For 15 crystals of space group I-42m, the table gives the mean nearest-neighbour distance and formation energy as calculated with PET-OMat-S in UPET 0.3.1. Only the mean atomic mass comes from the formula. It is not an outcome of the calculations.

| crystal | mean nearest-neighbour distance (Å) | formation energy (eV/atom) | mean atomic mass (u) |
|---|---|---|---|
| Zn2Al2Pd5Pt7 | 2.75 | −0.50 | 130 |
| In2SbAs | 2.74 | −0.16 | 107 |
| AlInTl2Se4 | 2.70 | −0.65 | 108 |
| CdCu2SnTe4 | 2.67 | −0.23 | 109 |
| Au3PTe4 | 2.66 | 0.03 | 142 |
| Ag3PTe4 | 2.64 | 0.00 | 108 |
| MgIn2Se4 | 2.62 | −0.75 | 81 |
| Al3GaSe4 | 2.59 | −0.37 | 58 |
| Cu3PTe4 | 2.56 | −0.02 | 92 |
| Ga4As3P | 2.43 | −0.35 | 67 |
| CoCu2PbSe4 | 2.42 | −0.20 | 89 |
| BeAl2SiAs4 | 2.36 | −0.32 | 49 |
| Co4PtRuSi6 | 2.33 | −0.31 | 58 |
| ZnCu2GeS4 | 2.30 | −0.46 | 49 |
| NiCu2SnS4 | 2.27 | −0.32 | 54 |

The mean nearest-neighbour distance ranges from 2.27 Å for NiCu2SnS4 to 2.75 Å for Zn2Al2Pd5Pt7. Crystals with a higher mean atomic mass tend to have a larger mean nearest-neighbour distance as well, though not without exception.

Compare Au3PTe4 and In2SbAs: the first has the higher mean atomic mass, 142 u against 107 u, but its mean nearest-neighbour distance is smaller, 2.66 Å against 2.74 Å. CoCu2PbSe4 and Al3GaSe4 form a second exception: CoCu2PbSe4 has the higher mean atomic mass (89 u against 58 u), yet its mean nearest-neighbour distance is smaller (2.42 Å against 2.59 Å). The series Cu3PTe4 2.56 Å, Ag3PTe4 2.64 Å, Au3PTe4 2.66 Å replaces one element by the next one down its group, and each replacement raises the mean nearest-neighbour distance.